For 9 point defects in crystals that contain hafnium I calculated the gap between filled and empty levels and defect formation energy with PBE, running the calculations in VASP 6.6.1. The table lists the results.

| crystal | crystal structure | defect | gap between filled and empty levels (eV) | defect formation energy (eV) |
|---|---|---|---|---|
| Zr3HfO8 | P-4m2 | Hf-on-Zr antisite (site 1 of 2), cell of 48 atoms | 4.1 | -0.3 |
| Zr2HfTiO8 | P-42m | Hf-on-Zr antisite, cell of 24 atoms | 3.3 | -0.3 |
| BaSrHfTiO6 | F-43m | Sr-on-Ba antisite, cell of 40 atoms | 2.4 | 0.0 |
| HfCdO3 | Cm | O vacancy (site 3 of 6), cell of 29 atoms | 1.1 | 4.1 |
| Zr2HfSnS8 | C2/m | S interstitial, cell of 25 atoms | 0.4 | 0.5 |
| HfSiC2 | R3m | C interstitial, +2.25% biaxial strain in the (0001) plane, cell of 29 atoms | 0.1 | 1.5 |
| HfTiPb2O6 | I4mm | O vacancy (next to 1 Ti), cell of 29 atoms | 0.1 | 5.0 |
| HfZnFe2O6 | R3 | O vacancy (site 2 of 2), cell of 39 atoms | 0.0 | 4.0 |
| ZrHf3O8 | I-42m | Hf vacancy (site 2 of 2), cell of 23 atoms | 0.0 | 16.1 |

Most crystals with a higher defect formation energy come out with a smaller gap between filled and empty levels. Against this tendency, the gap between filled and empty levels of the O vacancy in HfCdO3 (1.1 eV) is larger than that of the C interstitial in HfSiC2 (0.1 eV), although the O vacancy in HfCdO3 has a higher defect formation energy (4.1 eV against 1.5 eV). The defects are neutral, and their energies are for atoms exchanged with the pure elements.